### Crystals of space group C2: effective electron mass, band gap and effective hole mass

For 10 crystals of space group C2, effective electron mass, band gap and effective hole mass were computed. The method was LDA, and the program was SIESTA. The table shows the results. Unlike the other values, the mean atomic mass is fixed by the formula.

\begin{tabular}{lrrrr}
\hline
crystal & mean atomic mass (u) & electron mass (mₑ) & band gap (eV) & hole mass (mₑ) \\
\hline
CdGe2SnO7 & 44.40 & 0.241 & 1.8 & 2.551 \\
ScInSi2O7 & 29.81 & 0.541 & 3.6 & 2.215 \\
YInGe2O7 & 41.91 & 0.343 & 2.8 & 1.238 \\
Hf3Ge3N8 & 61.82 & 0.550 & 1.5 & 0.863 \\
Li2Ga2TeS3 & 47.14 & 0.318 & 2.5 & 0.520 \\
Mg5CdTe6 & 83.29 & 0.393 & 0.3 & 0.448 \\
Al2Cu2TeS3 & 50.60 & 0.267 & 1.4 & 0.421 \\
Ga2Cu2TeS3 & 61.29 & 0.118 & 0.8 & 0.278 \\
MgZnSi2Sb2As2 & 67.40 & 0.070 & 0.4 & 0.145 \\
Al2GaIn2As5 & 72.79 & 0.049 & 0.8 & 0.119 \\
\hline
\end{tabular}

The effective hole mass is largest for CdGe2SnO7 (2.551 mₑ) and smallest for Al2GaIn2As5 (0.119 mₑ). Where the effective hole mass is larger, the band gap is mostly larger too. Compare Mg5CdTe6 and Al2GaIn2As5. For Mg5CdTe6, the effective hole mass is 0.448 mₑ, for Al2GaIn2As5 it is 0.119 mₑ. So the effective hole mass of Mg5CdTe6 is larger. But the band gap of Mg5CdTe6, 0.3 eV, is smaller than that of Al2GaIn2As5, 0.8 eV. 3 crystals contain oxygen. Their mean effective hole mass is 2.001 mₑ. For the others it is 0.399 mₑ.

Band gaps calculated with LDA are usually smaller than measured ones.